The data cover 9 crystals of space group P4mm. For each one the table gives the shear modulus, elastic constant C44 and elastic constant C11. We calculated them with SevenNet-l3i5+D3(BJ), using SevenNet 0.13.0.

```json
[
  {"crystal": "ScAl2GaN4", "shear modulus (GPa)": 139.2, "C44 (GPa)": 169, "C11 (GPa)": 440.2},
  {"crystal": "Sr2HfTiO6", "shear modulus (GPa)": 85.5, "C44 (GPa)": 78, "C11 (GPa)": 287.3},
  {"crystal": "TiSnPb2O6", "shear modulus (GPa)": 57.4, "C44 (GPa)": 50, "C11 (GPa)": 250.3},
  {"crystal": "HfTiPb2O6", "shear modulus (GPa)": 53.2, "C44 (GPa)": 39, "C11 (GPa)": 254.7},
  {"crystal": "NaTi2BiO6", "shear modulus (GPa)": 35.2, "C44 (GPa)": 35, "C11 (GPa)": 227.4},
  {"crystal": "Li2TaNbO6", "shear modulus (GPa)": 59.5, "C44 (GPa)": 34, "C11 (GPa)": 306.2},
  {"crystal": "TiSnO3", "shear modulus (GPa)": 37.0, "C44 (GPa)": 26, "C11 (GPa)": 154.0},
  {"crystal": "LuScBr2O2", "shear modulus (GPa)": 24.4, "C44 (GPa)": 10, "C11 (GPa)": 155.2},
  {"crystal": "Ba2SnPbF8", "shear modulus (GPa)": 13.0, "C44 (GPa)": 9, "C11 (GPa)": 87.3}
]
```

- The elastic constant C44 is highest for ScAl2GaN4 and lowest for Ba2SnPbF8. The values are 169 GPa and 9 GPa.
- Sorting by shear modulus roughly sorts by elastic constant C44 too. Crystals with a higher shear modulus mostly have a higher elastic constant C44.
- Compare Li2TaNbO6 and HfTiPb2O6. Li2TaNbO6 has the higher shear modulus, 59.5 GPa against 53.2 GPa. But its elastic constant C44 is lower, 34 GPa against 39 GPa.